Minimum direct gaps of crystals that contain silicon

Calculations with LDA, carried out in CP2K, yielded the minimum direct gaps of the 12 crystals that contain silicon shown in the table. The geometries were taken from an earlier relaxation with PBEsol. Unlike the other columns, the mean atomic mass is derived directly from the formula rather than calculated.

```
crystal      structure  mean atomic mass (u)  minimum direct gap (eV)
SiO2          P4_12_12                    20                      6.8
Na2Si2Se5         Cmcm                    55                      2.3
Si2Ge             P3m1                    43                      1.0
Ti3SiO8             C2                    25                      3.3
TiSiC2            P3m1                    25                      0.8
SiO2            rutile                    20                      5.2
SiBi12O20          I23                    87                      2.5
ZnSiN2            R-3m                    30                      2.7
ZnSiO3            Ibam                    28                      3.6
SiPbC2            P3m1                    65                      1.2
TiSi2GeN4O2         P1                    26                      2.7
Si3GeO8            R3m                    24                      4.9
```

Crystals with a larger minimum direct gap tend to have a lower mean atomic mass. The tendency is not followed by SiBi12O20 and TiSiC2. Although the minimum direct gap of SiBi12O20 is larger (2.5 eV against 0.8 eV), its mean atomic mass is higher than that of TiSiC2 (87 u against 25 u).